Computed minimum optical phonon frequency, Young's modulus and maximum zone-centre phonon frequency without LO shift for a set of crystals of space group Imm2

For each of 16 crystals of space group Imm2, the table gives the minimum optical phonon frequency, Young's modulus and maximum zone-centre phonon frequency without LO shift as calculated with Stillinger-Weber in LAMMPS 22 Jul 2025.

| crystal | min. optical phonon at Γ (cm⁻¹) | Young's modulus (GPa) | max. phonon at Γ, no LO shift (cm⁻¹) |
|---|---|---|---|
| ZnCd2Hg2S5 | 44.2 | 76.41 | 436.86 |
| Zn5Te2Se3 | 62.6 | 83.84 | 325.56 |
| Zn5TeSe3S | 56.6 | 83.23 | 428.53 |
| ZnHg2Te2Se | 47.4 | 46.25 | 292.47 |
| Hg5TeSe3S | 33.7 | 47.76 | 333.16 |
| CdHg2S3 | 70.4 | 76.64 | 362.43 |
| Cd2Hg3Te4Se | 35.9 | 45.23 | 202.11 |
| Zn3CdHgSe5 | 42.3 | 68.40 | 321.95 |
| Zn3TeSe2 | 89.9 | 86.54 | 324.17 |
| ZnHg2SeS2 | 68.2 | 70.45 | 417.68 |
| ZnCdHgTe3 | 48.5 | 47.22 | 257.82 |
| Hg7SeS6 | 32.7 | 62.58 | 347.12 |
| ZnCd4Te3Se2 | 42.1 | 59.97 | 264.61 |
| Cd5Se4S | 63.7 | 82.57 | 355.18 |
| ZnHg4Te5 | 32.7 | 41.29 | 256.60 |
| Zn3Hg2Te4Se | 35.9 | 48.72 | 294.98 |

A higher minimum optical phonon frequency mostly goes with a higher Young's modulus in these crystals. Counter to this, ZnHg2Te2Se combines a higher minimum optical phonon frequency than Hg7SeS6 (47.4 cm⁻¹ against 32.7 cm⁻¹) with a lower Young's modulus (46.25 GPa against 62.58 GPa). For the 11 members that contain mercury, the mean Young's modulus is 57.36 GPa. For all other members it is 79.23 GPa. The Young's modulus is highest for Zn3TeSe2 and lowest for ZnHg4Te5, at 86.54 GPa and 41.29 GPa respectively.